Maximum gap near the Fermi level and maximum shift of a host atom in point defects in crystals that contain germanium

For 13 point defects in crystals that contain germanium, the table gives the maximum gap near the Fermi level and maximum shift of a host atom as calculated with r2SCAN+rVV10 in the unnamed plane-wave code.

```
crystal      crystal structure                                                       defect  max. gap near the Fermi level (eV)  max. shift of a host atom (Å)
Ge2SnO6                     C2                            Ge interstitial, cell of 37 atoms                                2.19                          1.496
Ge3SnSe2S2                  Pm            Sn-on-Ge antisite (site 4 of 4), cell of 32 atoms                                1.05                          0.119
Ge7SnSe7S                   Pm                   Se vacancy (site 4 of 7), cell of 31 atoms                                0.82                          0.932
GeSe                      Pnma                                 Se vacancy, cell of 31 atoms                                0.75                          0.504
SiGe               zinc blende                          Si-on-Ge antisite, cell of 32 atoms                                0.74                          0.033
Ge3I5Br                   P3m1                    I vacancy (site 2 of 5), cell of 35 atoms                                0.66                          1.058
GeSnTeSe                    Pm  Ge-on-Sn antisite (next to 2 Se and 1 Te), cell of 32 atoms                                0.63                          0.114
GeBi4Te7                 P-3m1                            Te interstitial, cell of 37 atoms                                0.62                          1.077
GeSnSeS                     Pm          S vacancy (next to 2 Ge and 1 Sn), cell of 31 atoms                                0.60                          0.748
GeSb2S4                    R3m            Ge-on-Sb antisite (site 1 of 2), cell of 28 atoms                                0.44                          0.384
Si3Ge5Sn2                   C2                                 Sn vacancy, cell of 29 atoms                                0.44                          0.453
SiGe2Sn                  P-4m2                          Ge-on-Sn antisite, cell of 32 atoms                                0.32                          0.132
Ge2Sb4Te7Se                 Cm            Se-on-Ge antisite (site 2 of 2), cell of 28 atoms                                0.21                          0.330
```

The maximum gap near the Fermi level ranges from 0.21 eV for the Se-on-Ge antisite in Ge2Sb4Te7Se to 2.19 eV for the Ge interstitial in Ge2SnO6. Here the maximum shift of a host atom gives no clear guide to the maximum gap near the Fermi level.